Calculated volume per atom and density of crystals that contain tellurium

Calculations with PBEsol in VASP gave the volume per atom and density of 14 crystals that contain tellurium, which are listed here. The mean atomic mass is not a calculated result but follows from the formula.

```
crystal        structure  volume per atom (Å³)  mean atomic mass (u)  density (g/cm³)
Hg5Te4Se             R3m                 33.47                159.23             7.90
TiPtTe2Se2          P3m1                 23.05                109.35             7.88
AuBiTe2             P3m1                 35.47                165.29             7.74
ZnHg4Te5             R3m                 33.25                150.57             7.52
LuTe         zinc blende                 36.40                151.28             6.90
Ge3PbTe4             R3m                 28.89                116.94             6.72
CuGeTeS              R3m                 18.93                 73.96             6.49
Ge3Sn2Te4Se           Cm                 27.62                104.47             6.28
WTeO6              Fm-3m                 13.62                 50.93             6.21
WTeO6               Pmm2                 13.68                 50.93             6.18
Zn3PbTe4           P-43m                 32.18                114.22             5.89
LiGaTe2             R-3m                 23.92                 82.97             5.76
Sn2TeS                Pm                 29.15                 99.27             5.65
CrTeO6            P4/mbm                 12.16                 34.45             4.71
```

- Hg5Te4Se shows the highest density, 7.90 g/cm³, while CrTeO6 shows the lowest density, 4.71 g/cm³.
- As a rule, though with exceptions, the crystals with a higher mean atomic mass also have a higher density.
- Zn3PbTe4 and CuGeTeS run against this tendency: Zn3PbTe4 has the higher mean atomic mass (114.22 u against 73.96 u), yet its density is lower (5.89 g/cm³ against 6.49 g/cm³).
- The volume per atom of Zn3PbTe4 is 32.18 Å³, against 18.93 Å³ for CuGeTeS. This is why Zn3PbTe4 is less dense than CuGeTeS even though its mean atomic mass is higher.
- Sn2TeS and WTeO6 (Fm-3m) form a further exception: Sn2TeS has the higher mean atomic mass (99.27 u against 50.93 u), yet its density is lower than that of WTeO6 (Fm-3m) (5.65 g/cm³ against 6.21 g/cm³).
- Sn2TeS is the less dense of the two, although its atoms are heavier than those of WTeO6 (Fm-3m). The reason is the volume per atom, which is 29.15 Å³ for Sn2TeS against 13.62 Å³ for WTeO6 (Fm-3m).
- For the 3 crystals that contain oxygen, the mean density is 5.70 g/cm³. For the remaining crystals it is 6.79 g/cm³.